Table of elastic constant C33, shear modulus and formation energy, crystals that contain arsenic

Calculations with PBEsol in GPAW gave the elastic constant C33, shear modulus and formation energy shown here. The set covers 9 crystals that contain arsenic.

| crystal | structure | C33 (GPa) | shear modulus (GPa) | formation energy (eV/atom) |
|---|---|---|---|---|
| In3AsP2 | I-4m2 | 90.5 | 30.70 | -0.2107 |
| Li6BiAs | P4/mmm | 50.6 | 27.75 | -0.6091 |
| BeGeAsP | R3m | 168.7 | 51.11 | -0.1459 |
| AlAsO4 | I-4 | 45.8 | 17.22 | -1.9470 |
| GaAlAs2 | R3m | 140.7 | 40.41 | -0.3681 |
| AlIn2As3 | I-4m2 | 86.8 | 30.54 | -0.2692 |
| MgCd2AsP | P3m1 | 104.0 | 23.90 | -0.2243 |
| Al2AsP | R3m | 152.8 | 42.30 | -0.4971 |
| B3SbAs2 | I-4m2 | 246.4 | 110.25 | 0.1467 |

A higher formation energy usually goes with a higher elastic constant C33 in this table. Compare In3AsP2 and Al2AsP. In3AsP2 has the higher formation energy, -0.2107 eV/atom against -0.4971 eV/atom. Its elastic constant C33, 90.5 GPa, is still lower than the 152.8 GPa of Al2AsP. The formation energy spans from -1.9470 eV/atom for AlAsO4 to 0.1467 eV/atom for B3SbAs2. The 4 crystals that contain aluminium have a mean formation energy of -0.7703 eV/atom. The rest average -0.2087 eV/atom.